# Fermi velocity and density of states near the Fermi level computed for a set of crystals of three elements

The table lists Fermi velocity and density of states near the Fermi level for 9 crystals of three elements, calculated with revTPSS in VASP. All crystals were first relaxed with PBEsol, and the calculations were then performed on the relaxed structures. The mean atomic mass is not a result of the calculations, but follows directly from the chemical formula.

```json
[
  {"crystal": "LuPd2Sn (Heusler)", "mean Fermi velocity (×10⁵ m/s)": 5.756, "mean atomic mass (u)": 126.6, "DOS within 0.2 eV of the Fermi level (states/eV per atom)": 0.4},
  {"crystal": "LuInAg2 (Heusler)", "mean Fermi velocity (×10⁵ m/s)": 7.718, "mean atomic mass (u)": 126.4, "DOS within 0.2 eV of the Fermi level (states/eV per atom)": 0.3},
  {"crystal": "LuIn2Ge (P4/mmm)", "mean Fermi velocity (×10⁵ m/s)": 7.572, "mean atomic mass (u)": 119.3, "DOS within 0.2 eV of the Fermi level (states/eV per atom)": 0.4},
  {"crystal": "Ca2SnSb (Amm2)", "mean Fermi velocity (×10⁵ m/s)": 4.939, "mean atomic mass (u)": 80.2, "DOS within 0.2 eV of the Fermi level (states/eV per atom)": 0.5},
  {"crystal": "HfMoC2 (R-3m)", "mean Fermi velocity (×10⁵ m/s)": 5.214, "mean atomic mass (u)": 74.6, "DOS within 0.2 eV of the Fermi level (states/eV per atom)": 0.3},
  {"crystal": "Ni2PBr (P3m1)", "mean Fermi velocity (×10⁵ m/s)": 2.644, "mean atomic mass (u)": 57.1, "DOS within 0.2 eV of the Fermi level (states/eV per atom)": 0.9},
  {"crystal": "NbMoN2 (P4/mmm)", "mean Fermi velocity (×10⁵ m/s)": 5.361, "mean atomic mass (u)": 54.2, "DOS within 0.2 eV of the Fermi level (states/eV per atom)": 0.6},
  {"crystal": "Fe2GeP (P-6m2)", "mean Fermi velocity (×10⁵ m/s)": 2.279, "mean atomic mass (u)": 53.8, "DOS within 0.2 eV of the Fermi level (states/eV per atom)": 0.9},
  {"crystal": "LiZnAl (P4mm)", "mean Fermi velocity (×10⁵ m/s)": 9.212, "mean atomic mass (u)": 33.1, "DOS within 0.2 eV of the Fermi level (states/eV per atom)": 0.4}
]
```

On the whole, density of states near the Fermi level and Fermi velocity move in opposite directions here: where the density of states near the Fermi level is higher, the Fermi velocity is mostly lower. The comparison of LuIn2Ge with HfMoC2 runs against the tendency: the density of states near the Fermi level of LuIn2Ge is higher (0.4 states/eV per atom against 0.3 states/eV per atom), whereas its Fermi velocity is higher (7.572 ×10⁵ m/s against 5.214 ×10⁵ m/s). Of the crystals in the table, 3 contain lutetium. Their mean Fermi velocity is 7.015 ×10⁵ m/s, against 4.941 ×10⁵ m/s for the others.